**Table of crystals that contain palladium with density of states near the Fermi level and Fermi velocity**

We calculated the density of states near the Fermi level and Fermi velocity of 10 crystals that contain palladium. The method was WC. The calculations ran in GPAW 26.7.0. Before these calculations, all structures were relaxed with PBE. Note the difference between the columns. The mean atomic mass follows from the formula, not from the calculations.

```
crystal     structure  DOS within 0.2 eV of the Fermi level (states/eV per atom)  mean Fermi velocity (×10⁵ m/s)  mean atomic mass (u)
NiPdSi   half-Heusler                                                      0.618                           6.574                 64.40
FeCo2Pd          P4mm                                                      0.870                           3.321                 70.03
Cu3Pd      Cu3Au type                                                      0.377                           6.199                 74.26
FePdRh2          P4mm                                                      1.437                           2.732                 92.02
Fe2PdPt          P4mm                                                      0.765                           3.600                103.30
Fe2PdPt        P4/mmm                                                      0.670                           4.526                103.30
Ni2PdPt          P4mm                                                      1.407                           2.655                104.72
AuPdSn2         P-3m1                                                      0.386                           8.840                135.20
Pd2BiSb         P-6m2                                                      0.490                           7.794                135.90
PdPt           P4/mmm                                                      1.918                           3.208                150.75
```

The density of states near the Fermi level ranges from 0.377 states/eV per atom for Cu3Pd to 1.918 states/eV per atom for PdPt. As a rule, a higher density of states near the Fermi level goes with a lower Fermi velocity in this table.

Not every pair follows the trend. For Pd2BiSb, the density of states near the Fermi level is 0.490 states/eV per atom and the Fermi velocity is 7.794 ×10⁵ m/s. For Cu3Pd, they are 0.377 states/eV per atom and 6.199 ×10⁵ m/s. So Pd2BiSb has the higher density of states near the Fermi level but the higher Fermi velocity. PdPt and Ni2PdPt are another exception. PdPt has the higher density of states near the Fermi level, with 1.918 states/eV per atom against 1.407 states/eV per atom. Yet its Fermi velocity of 3.208 ×10⁵ m/s is higher than that of Ni2PdPt, which is 2.655 ×10⁵ m/s. Averaged over the 4 crystals that contain platinum, the density of states near the Fermi level is 1.190 states/eV per atom. Averaged over the others, it is 0.696 states/eV per atom.